## Effective hole mass, formation energy and electronic permittivity of crystals that contain tin

Logged here are 12 crystals that contain tin with their effective hole mass, formation energy and electronic permittivity, computed at the PBEsol level using the unnamed plane-wave code.

| crystal | structure | hole mass (mₑ) | formation energy (eV/atom) | electronic relative permittivity |
|---|---|---|---|---|
| Mg2GeSnP4 | I-4 | 0.29 | -0.2933 | 9.62 |
| SiSn5C6 | P31m | 0.35 | 0.6019 | 9.31 |
| BaSnS2 | P2_1/c | 0.40 | -1.3609 | 7.78 |
| ZrSnO3 | P4mm | 0.50 | -2.4734 | 6.49 |
| MgSn2Br6 | P-31m | 0.50 | -1.0869 | 5.51 |
| MgSn2TeO6 | Fm-3m | 0.53 | -1.4102 | 6.52 |
| Ge3SnS8 | C2 | 0.62 | -0.3395 | 6.08 |
| Si2SnC3 | Cmc2_1 | 0.63 | 0.0854 | 8.24 |
| Cs2Sn2Br5Cl | Pmc2_1 | 1.13 | -1.3738 | 4.20 |
| Sr3ZrSn2O9 | Pmm2 | 1.68 | -2.6302 | 4.40 |
| Mg2GeSnO6 | R3 | 1.88 | -2.1494 | 3.83 |
| HfSnO4 | Pmma | 4.11 | -2.4179 | 3.04 |

Of the crystals listed, HfSnO4 has the largest effective hole mass, at 4.11 mₑ, whilst Mg2GeSnP4 has the smallest, at 0.29 mₑ. Taken across the table, the crystals with the higher electronic permittivity mostly show the smaller effective hole mass. It does not hold for Si2SnC3 against MgSn2Br6: electronic permittivity 8.24 against 5.51, but effective hole mass 0.63 mₑ against 0.50 mₑ, so the effective hole mass of Si2SnC3 is larger. The 5 crystals that contain oxygen have a mean effective hole mass of 1.74 mₑ, against 0.56 mₑ for the others.